Mean nearest-neighbour distance and surface energy in films with (10-11) faces that contain copper

UPET calculations with PET-OMat-S provided the mean nearest-neighbour distance and surface energy of the 6 films with (10-11) faces that contain copper in the table.

```
crystal,crystal structure,film,mean nearest-neighbour distance (Å),surface energy (J/m²)
Ni2Cu3(10-11),R-3m,8.7 Å,2.45,2.012
FeCu4(10-11),R-3m,4.4 Å,2.44,1.750
Mn4Cu(10-11),R-3m,6.4 Å,2.36,2.380
AlCu4(10-11),R-3m,9.2 Å,2.48,1.264
Cu(10-11),hcp,7.9 Å,2.52,1.517
Cu3Pd2(10-11),R-3m,4.7 Å,2.46,1.585
```

A higher surface energy tends to accompany a smaller mean nearest-neighbour distance, though not in every case. Ni2Cu3(10-11) departs from this tendency: its surface energy is higher than that of FeCu4(10-11) (2.012 J/m² against 1.750 J/m²), yet its mean nearest-neighbour distance is larger (2.45 Å against 2.44 Å). Cu(10-11) has the largest mean nearest-neighbour distance in the table, 2.52 Å. The smallest value, 2.36 Å, belongs to Mn4Cu(10-11).